### Exercise: net spin moment per atom, lattice parameter a and elastic constant C11 for a set of crystals of the Cu3Au type that contain iron

We begin with a table of 8 crystals of the Cu3Au type that contain iron, giving the net spin moment per atom, lattice parameter a and elastic constant C11 of each as calculated with PBEsol in the program GPAW.

```
crystal  net moment per atom (μB)   a (Å)  C11 (GPa)
FePd3                       1.082  3.8323     265.07
Fe3Si                       1.516  3.5388     246.95
Fe3Ge                       1.564  3.5970     261.57
Fe3Sn                       1.627  3.7487     222.06
AlFe3                       1.692  3.6136     202.18
GaFe3                       1.721  3.6180     217.13
Fe3Sb                       1.753  3.7681     162.94
Fe3Au                       1.948  3.7266     240.07
```

No crystal in the table exceeds the elastic constant C11 of FePd3, which is 265.07 GPa, and none falls below that of Fe3Sb, which is 162.94 GPa. The net spin moment per atom and the elastic constant C11 broadly move in opposite directions: the crystals with a larger net spin moment per atom are, for the most part, those with a lower elastic constant C11. Compare Fe3Au with AlFe3. The net spin moment per atom of Fe3Au is larger (1.948 μB against 1.692 μB), while its elastic constant C11 is higher (240.07 GPa against 202.18 GPa). The net spin moment per atom hardly distinguishes GaFe3 (1.721 μB) from Fe3Sb (1.753 μB), yet their elastic constants C11 differ markedly, at 217.13 GPa and 162.94 GPa.